This table gives calculated values, not measured ones: the density of states near the Fermi level and Fermi velocity of 10 crystals of three elements, obtained with SCAN in GPAW. All calculations use structures relaxed beforehand with r2SCAN. Unlike the other columns, the mean atomic mass requires no calculation beyond the formula.

```json
[
  {"crystal": "HgPtSi (half-Heusler)", "mean atomic mass (u)": 141, "DOS within 0.2 eV of the Fermi level (states/eV per atom)": 0.476, "mean Fermi velocity (×10⁵ m/s)": 8.6},
  {"crystal": "LiPtSi (half-Heusler)", "mean atomic mass (u)": 77, "DOS within 0.2 eV of the Fermi level (states/eV per atom)": 0.420, "mean Fermi velocity (×10⁵ m/s)": 8.6},
  {"crystal": "PtSiPb (half-Heusler)", "mean atomic mass (u)": 143, "DOS within 0.2 eV of the Fermi level (states/eV per atom)": 0.374, "mean Fermi velocity (×10⁵ m/s)": 8.4},
  {"crystal": "HfTaC2 (R-3m)", "mean atomic mass (u)": 96, "DOS within 0.2 eV of the Fermi level (states/eV per atom)": 0.271, "mean Fermi velocity (×10⁵ m/s)": 7.7},
  {"crystal": "TaMoC2 (P4/mmm)", "mean atomic mass (u)": 75, "DOS within 0.2 eV of the Fermi level (states/eV per atom)": 0.450, "mean Fermi velocity (×10⁵ m/s)": 7.1},
  {"crystal": "TaNbRe2 (C2/m)", "mean atomic mass (u)": 162, "DOS within 0.2 eV of the Fermi level (states/eV per atom)": 0.509, "mean Fermi velocity (×10⁵ m/s)": 6.7},
  {"crystal": "AlSbAs2 (P-4m2)", "mean atomic mass (u)": 75, "DOS within 0.2 eV of the Fermi level (states/eV per atom)": 0.326, "mean Fermi velocity (×10⁵ m/s)": 5.3},
  {"crystal": "Mo2BC (R-3m)", "mean atomic mass (u)": 54, "DOS within 0.2 eV of the Fermi level (states/eV per atom)": 0.371, "mean Fermi velocity (×10⁵ m/s)": 4.1},
  {"crystal": "MoSiC2 (P3m1)", "mean atomic mass (u)": 37, "DOS within 0.2 eV of the Fermi level (states/eV per atom)": 0.283, "mean Fermi velocity (×10⁵ m/s)": 3.7},
  {"crystal": "MgVN2 (P3m1)", "mean atomic mass (u)": 26, "DOS within 0.2 eV of the Fermi level (states/eV per atom)": 0.319, "mean Fermi velocity (×10⁵ m/s)": 1.2}
]
```

Averaged over the 3 crystals that contain platinum, the Fermi velocity is 8.5 ×10⁵ m/s, compared with 5.1 ×10⁵ m/s for the rest. Ranking the crystals by mean atomic mass and by Fermi velocity gives broadly similar orders, with a higher mean atomic mass usually meaning a higher Fermi velocity. The tendency does not hold between TaNbRe2 and LiPtSi: the mean atomic mass is 162 u for TaNbRe2 and 77 u for LiPtSi, but the Fermi velocity is 6.7 ×10⁵ m/s for TaNbRe2 and 8.6 ×10⁵ m/s for LiPtSi, so TaNbRe2 has the lower Fermi velocity.